## Mean nearest-neighbour distances for crystals of space group R3m

The mean nearest-neighbour distances of 16 crystals of space group R3m were calculated with PET-MAD-S 1.6+D3(BJ) in UPET 0.3.1 and are listed below. The mean atomic mass follows directly from the formula and was not calculated.

| crystal | mean atomic mass (u) | mean nearest-neighbour distance (Å) |
|---|---|---|
| Al4SbP3 | 40 | 2.39 |
| Zn2BeHg2Te5 | 118 | 2.63 |
| Al7Sb4P3 | 55 | 2.48 |
| Cd2Hg2Te3Se | 136 | 2.76 |
| Be2PI | 44 | 2.19 |
| AlBiTeSe2 | 104 | 2.76 |
| CaZnIN | 62 | 2.50 |
| Si4GeC5 | 25 | 1.89 |
| NaNbO3 | 33 | 2.02 |
| GaInSb2 | 107 | 2.69 |
| ZrHfNi2Sn2 | 104 | 2.61 |
| Cd2TeS | 96 | 2.63 |
| BiSbTeSeS | 114 | 2.84 |
| ScBi2SbTe6 | 135 | 3.01 |
| Al2SbP | 52 | 2.45 |
| SrCaNCl | 44 | 2.62 |

- The mean atomic mass tends to be higher where the mean nearest-neighbour distance is larger.
- This does not hold for AlBiTeSe2 and Zn2BeHg2Te5. The mean nearest-neighbour distance of AlBiTeSe2, 2.76 Å, exceeds the 2.63 Å of Zn2BeHg2Te5, but the mean atomic mass of AlBiTeSe2 is lower: 104 u against 118 u.
- Cd2TeS and SrCaNCl have nearly the same mean nearest-neighbour distance (2.63 Å and 2.62 Å) but clearly different mean atomic masses: 96 u and 44 u.